### Maximum zone-centre phonon frequency without LO shift and volume per atom for crystals of space group P-3m1

For 13 crystals of space group P-3m1 we calculated the maximum zone-centre phonon frequency without LO shift and volume per atom with PBEsol in VASP. The values are set out in the following table.

| crystal | max. phonon at Γ, no LO shift (cm⁻¹) | volume per atom (Å³) |
|---|---|---|
| SrCa2Te3 | 215.3 | 32.8 |
| SrSi2Pb2 | 232.7 | 27.9 |
| YbMg2Sb2 | 242.7 | 27.4 |
| Hg2SnS3 | 205.5 | 21.2 |
| ScAgSe2 | 260.3 | 20.8 |
| CuPtSn2 | 224.8 | 19.2 |
| AlIn2P3 | 273.7 | 18.8 |
| PdPtSe2 | 179.8 | 18.1 |
| GaAg2BiO4 | 625.9 | 14.6 |
| Al2Ni | 361.0 | 13.5 |
| Sr2NiPtO6 | 644.5 | 12.9 |
| Ti2NCl | 585.2 | 12.5 |
| AlGaCu2O4 | 775.4 | 10.4 |

Of the crystals listed, AlGaCu2O4 has the highest maximum zone-centre phonon frequency without LO shift (775.4 cm⁻¹) and PdPtSe2 the lowest (179.8 cm⁻¹). On the whole, crystals with a larger volume per atom have a lower maximum zone-centre phonon frequency without LO shift. Compare YbMg2Sb2 with PdPtSe2: volume per atom 27.4 Å³ against 18.1 Å³, maximum zone-centre phonon frequency without LO shift 242.7 cm⁻¹ against 179.8 cm⁻¹. Here the larger volume per atom comes with a higher maximum zone-centre phonon frequency without LO shift, contrary to the tendency. For the 3 entries that contain oxygen, the mean maximum zone-centre phonon frequency without LO shift is 681.9 cm⁻¹. The remaining entries have a mean of 278.1 cm⁻¹.